**Computed density of states near the Fermi level, density and volume per atom for crystals that contain niobium**

With PBE in CP2K 2026.2, the density of states near the Fermi level, density and volume per atom were calculated for 16 crystals that contain niobium, and the table collects the results. The mean atomic mass is not a result of the calculations but follows from the formula.

| crystal | mean atomic mass (u) | DOS within 0.2 eV of the Fermi level (states/eV per atom) | density (g/cm³) | volume per atom (Å³) |
|---|---|---|---|---|
| Nb3Te5Se (Cm) | 110.6 | 0.6 | 7.098 | 25.9 |
| YNb (CsCl type) | 90.9 | 1.9 | 6.394 | 23.6 |
| Ta3Nb3Ge2 (R32) | 120.9 | 1.2 | 11.614 | 17.3 |
| Ti3NbGe4 (Pmmm) | 65.9 | 0.6 | 6.603 | 16.6 |
| TaNb4P5 (C2/m) | 70.7 | 0.6 | 7.156 | 16.4 |
| Nb2VW3 (Cmmm) | 131.4 | 0.7 | 13.496 | 16.2 |
| NbRu (P4/mmm) | 97.0 | 1.2 | 10.081 | 16.0 |
| TaNbSiC (Pmm2) | 78.5 | 0.6 | 8.938 | 14.6 |
| Nb3V3Fe2 (R3m) | 67.9 | 0.8 | 7.910 | 14.3 |
| BaNb3O6 (R3m) | 51.2 | 0.4 | 6.625 | 12.8 |
| ZrHf2NbN4 (P2/m) | 74.6 | 0.4 | 10.674 | 11.6 |
| Hf2Ta2NbC5 (R-3m) | 87.2 | 0.3 | 12.514 | 11.6 |
| Hf4NbN5 (I4/mmm) | 87.7 | 0.3 | 12.702 | 11.5 |
| TiTaNb2C4 (P2/m) | 57.8 | 0.3 | 8.787 | 10.9 |
| ZrTi2NbN4 (Cmmm) | 42.0 | 0.4 | 6.520 | 10.7 |
| NbB2 (P6/mmm) | 38.2 | 0.4 | 6.791 | 9.3 |

A higher density of states near the Fermi level mostly goes with a larger volume per atom. A counterexample is NbRu, whose density of states near the Fermi level of 1.2 states/eV per atom is higher than the 0.6 states/eV per atom of Nb3Te5Se, while its volume per atom, 16.0 Å³, is smaller than the 25.9 Å³ found for Nb3Te5Se. Among the crystals, 3 contain nitrogen. Their mean volume per atom is 11.3 Å³, that of the others 15.8 Å³.